## Table of electron affinity, ionisation energy and band gap for sheets that contain phosphorus

We calculated the electron affinity, ionisation energy and band gap of 12 sheets that contain phosphorus with PBE as implemented in GPAW, and the values are collected in the table. Structural relaxation had been carried out beforehand with PBEsol, and those structures were used without change.

\begin{tabular}{lrrr}
\hline
crystal & electron affinity (eV) & ionisation energy (eV) & band gap (eV) \\
\hline
BePO3 & 3.374 & 6.6 & 3.19 \\
BePS3 & 3.928 & 6.0 & 2.07 \\
SiGe5P6 & 3.573 & 5.5 & 1.92 \\
HgPSeS2 & 4.138 & 5.9 & 1.78 \\
AlGaP2S6 & 3.667 & 5.1 & 1.46 \\
SiGe10P12C & 4.201 & 5.5 & 1.34 \\
ZrHfP2Cl2 & 4.623 & 5.8 & 1.20 \\
ZrHfP2I2 & 4.335 & 5.5 & 1.17 \\
ZrHfP2ICl & 4.446 & 5.6 & 1.11 \\
Ge5P6C & 4.775 & 5.5 & 0.77 \\
BePTe3 & 4.447 & 4.8 & 0.36 \\
AlFeP2S6 & 4.168 & 4.4 & 0.25 \\
\hline
\end{tabular}

The band gap tended to be smaller where the electron affinity was larger, with some exceptions. An exception was ZrHfP2Cl2, whose electron affinity of 4.623 eV exceeded the 4.168 eV of AlFeP2S6, while its band gap of 1.20 eV was larger than the 0.25 eV of AlFeP2S6.